This table holds calculated mean nearest-neighbour distance and formation energy for 12 crystals of two elements. The method is SevenNet-l3i5, and the program is SevenNet. Mean atomic mass is given for reference. It is determined by the formula, not computed.

| crystal | structure | mean nearest-neighbour distance (Å) | formation energy (eV/atom) | mean atomic mass (u) |
|---|---|---|---|---|
| SiS2 | P6_222 | 2.16 | −0.36 | 31 |
| GeO2 | P3_121 | 1.76 | −1.61 | 35 |
| Ti2O | CdI2 type | 2.15 | −1.84 | 37 |
| BAs | zinc blende | 2.09 | −0.03 | 43 |
| Co3B | Pnma | 2.04 | −0.23 | 47 |
| Ga4C | R-3m | 2.08 | 0.20 | 58 |
| NiCu | P-3m1 | 2.48 | 0.01 | 61 |
| TaO2 | P4_2/mnm | 2.02 | −2.57 | 71 |
| InP | wurtzite | 2.58 | −0.21 | 73 |
| Ag2Te | P2_1/c | 2.90 | −0.06 | 114 |
| AgW | Cmmm | 2.69 | 0.70 | 146 |
| AuPb4 | Ccce | 3.01 | −0.06 | 205 |

Crystals with a higher mean atomic mass mostly have a larger mean nearest-neighbour distance too. SiS2 and TaO2 are one counterexample. The mean atomic mass of TaO2 (71 u) is higher than that of SiS2 (31 u), but the mean nearest-neighbour distance of TaO2 (2.02 Å) is smaller than that of SiS2 (2.16 Å).